# Crystals of space group Cm: effective electron mass, mean nearest-neighbour distance and minimum direct gap

I ran PBEsol calculations in VASP 6.6.1 for 15 crystals of space group Cm, and the table collects the resulting effective electron mass, mean nearest-neighbour distance and minimum direct gap.

| crystal | electron mass (mₑ) | mean nearest-neighbour distance (Å) | minimum direct gap (eV) |
|---|---|---|---|
| YScIn4N6 | 0.333 | 2.134 | 1.51 |
| Mg2Zn2SiGeO8 | 0.327 | 1.776 | 2.13 |
| YGa2N3 | 0.166 | 1.988 | 1.28 |
| GaIn4AsP4 | 0.040 | 2.481 | 0.39 |
| AlGa2SbAs2 | 0.043 | 2.483 | 0.52 |
| Al3In5As4P4 | 0.066 | 2.474 | 0.63 |
| Sc2Al3InN6 | 0.554 | 2.080 | 1.95 |
| Al2Ga2GeO8 | 0.328 | 1.829 | 3.00 |
| Zn3Cd3SeS5 | 0.129 | 2.384 | 1.24 |
| MgZn2GeO4 | 0.808 | 1.939 | 1.73 |
| LaBi3O8 | 2.091 | 2.135 | 1.24 |
| AlIn2AsP2 | 0.083 | 2.457 | 0.87 |
| ScIn3N4 | 0.120 | 2.126 | 0.72 |
| YAl2Ga2InP6 | 0.219 | 2.396 | 1.21 |
| Zn2GeO3 | 0.456 | 1.941 | 1.68 |

As a rule of thumb, the mean nearest-neighbour distance and the minimum direct gap pull in opposite directions here: where the mean nearest-neighbour distance is larger, the minimum direct gap tends to be smaller. The rule does not hold for Zn3Cd3SeS5 compared with ScIn3N4. Its mean nearest-neighbour distance is larger (2.384 Å versus 2.126 Å), but its minimum direct gap is larger (1.24 eV versus 0.72 eV). The mean nearest-neighbour distances range from 1.776 Å for Mg2Zn2SiGeO8 up to 2.483 Å for AlGa2SbAs2.

A calculation of this kind cannot settle whether every crystal here can be made, and a few of them exist only on paper.